Each row gives the minimum optical phonon frequency, volume per atom and maximum zone-centre phonon frequency without LO shift of one of 11 crystals that contain tellurium, as calculated with r2SCAN+rVV10 in the unnamed code.

| crystal | structure | min. optical phonon at Γ (cm⁻¹) | volume per atom (Å³) | max. phonon at Γ, no LO shift (cm⁻¹) |
|---|---|---|---|---|
| MoSnTe4 | P-6m2 | 11.7 | 28.4 | 281.9 |
| InTe | P6_3/mmc | 15.9 | 35.9 | 206.5 |
| InTe | P-6m2 | 16.9 | 35.8 | 206.2 |
| TiMoTe4 | P-6m2 | 21.9 | 26.7 | 293.3 |
| Mo2Te3Se | P3m1 | 24.0 | 24.3 | 318.2 |
| GeSb2Te2S2 | R3m | 37.6 | 27.0 | 242.7 |
| Rb2NiTe2 | Immm | 44.5 | 33.1 | 239.7 |
| CdMoTeO6 | P-42_1m | 46.0 | 13.8 | 967.2 |
| NbTe2 | R3m | 100.0 | 27.1 | 236.9 |
| WTe2 | R3m | 124.7 | 25.9 | 244.3 |
| WTeS | R3m | 156.4 | 21.5 | 397.2 |

Volume per atom ranges from 13.8 Å³ for CdMoTeO6 to 35.9 Å³ for InTe (P6_3/mmc). On the whole, as maximum zone-centre phonon frequency without LO shift rises, volume per atom falls, with some departures. MoSnTe4 and GeSb2Te2S2 do not fit. The maximum zone-centre phonon frequency without LO shift is higher for MoSnTe4 (281.9 cm⁻¹ against 242.7 cm⁻¹), while the volume per atom of MoSnTe4 is larger (28.4 Å³ against 27.0 Å³).